Table of surface energy, band gap, density of states near the Fermi level and work function for films with (11-20) faces that contain boron

This table contains 7 films with (11-20) faces that contain boron with their surface energy, band gap, density of states near the Fermi level and work function, calculated with r2SCAN in the unnamed plane-wave code.

| crystal | crystal structure | film | surface energy (J/m²) | band gap (eV) | DOS within 0.2 eV of the Fermi level (states/eV per atom) | work function (eV) |
|---|---|---|---|---|---|---|
| Ta2BP(11-20) | R-3m | 5.0 Å | 2.584 | 0.0 | 0.535 | 4.5 |
| MoB2(11-20) | P6/mmm | 9.1 Å | 2.236 | 0.0 | 0.452 | 5.3 |
| HfB2(11-20) | P6/mmm | 9.4 Å | 3.778 | 0.0 | 0.435 | 4.3 |
| TiB2(11-20) | P6/mmm | 7.5 Å | 4.155 | 0.0 | 0.407 | 4.6 |
| InBSbN(11-20) | R3m | 7.2 Å | 0.550 | 0.0 | 0.213 | 4.5 |
| AlBSb2(11-20) | R3m | 6.1 Å | 0.480 | 0.0 | 0.154 | 4.1 |
| Ga2InB2Sb5(11-20) | R3m | 6.1 Å | 0.341 | 0.0 | 0.119 | 4.2 |

Crystals with a higher surface energy tend to have a higher density of states near the Fermi level. TiB2(11-20) and Ta2BP(11-20) do not follow this tendency. The surface energy of TiB2(11-20) is higher (4.155 J/m² vs. 2.584 J/m²), yet its density of states near the Fermi level is lower than that of Ta2BP(11-20) (0.407 states/eV per atom vs. 0.535 states/eV per atom). Mean surface energy: 0.457 J/m² for the 3 crystals that contain antimony, 3.188 J/m² for the rest.